## Mean nearest-neighbour distances of crystals of the Cu3Au type that contain ruthenium

We calculated the mean nearest-neighbour distances of 10 crystals of the Cu3Au type that contain ruthenium with r2SCAN, running the calculations in GPAW. The table gathers the results. The mean atomic mass in the table is not a result of the calculations. It follows directly from the chemical formula.

| crystal | mean atomic mass (u) | mean nearest-neighbour distance (Å) |
|---|---|---|
| RhRu3 | 102 | 2.6836 |
| HfRu3 | 120 | 2.7775 |
| Rh3Ru | 102 | 2.6947 |
| NbRu3 | 99 | 2.7404 |
| Pd3Ru | 105 | 2.7450 |
| GaRu3 | 93 | 2.6906 |
| TaRu3 | 121 | 2.7422 |
| Ni3Ru | 69 | 2.5188 |
| Ru3W | 122 | 2.7146 |
| VRu3 | 89 | 2.6761 |

For mean nearest-neighbour distance, the table runs from 2.5188 Å for Ni3Ru up to 2.7775 Å for HfRu3. As a rough rule, crystals with a higher mean atomic mass also tend to have a larger mean nearest-neighbour distance. Ru3W and Pd3Ru run against this tendency. Ru3W has the higher mean atomic mass of the two (122 u and 105 u), while its mean nearest-neighbour distance is smaller (2.7146 Å and 2.7450 Å). In VRu3 2.6761 Å, NbRu3 2.7404 Å, TaRu3 2.7422 Å, a single element is replaced by the next one down its group each time, and the mean nearest-neighbour distance goes up with each replacement.